Here we report the effective hole mass, mean nearest-neighbour distance and minimum direct gap for 8 crystals of space group Cmcm, all calculated with PBE using VASP.

<table>
<tr><th>crystal</th><th>hole mass (mₑ)</th><th>mean nearest-neighbour distance (Å)</th><th>minimum direct gap (eV)</th></tr>
<tr><td>RbAuSe</td><td>0.86</td><td>2.80</td><td>1.891</td></tr>
<tr><td>SrZnTeO</td><td>0.25</td><td>2.36</td><td>1.353</td></tr>
<tr><td>K2CuAs</td><td>1.67</td><td>2.89</td><td>1.124</td></tr>
<tr><td>NbAsO4</td><td>0.47</td><td>1.89</td><td>1.421</td></tr>
<tr><td>LaY2NbO7</td><td>1.96</td><td>2.11</td><td>3.071</td></tr>
<tr><td>TiFe2O5</td><td>1.42</td><td>1.93</td><td>0.664</td></tr>
<tr><td>SrCdTeO</td><td>0.16</td><td>2.52</td><td>0.295</td></tr>
<tr><td>SrLuCuS3</td><td>0.62</td><td>2.51</td><td>1.508</td></tr>
</table>

K2CuAs has the largest mean nearest-neighbour distance in the table, at 2.89 Å, and NbAsO4 has the smallest, at 1.89 Å. The mean nearest-neighbour distance varies without any clear dependence on the minimum direct gap.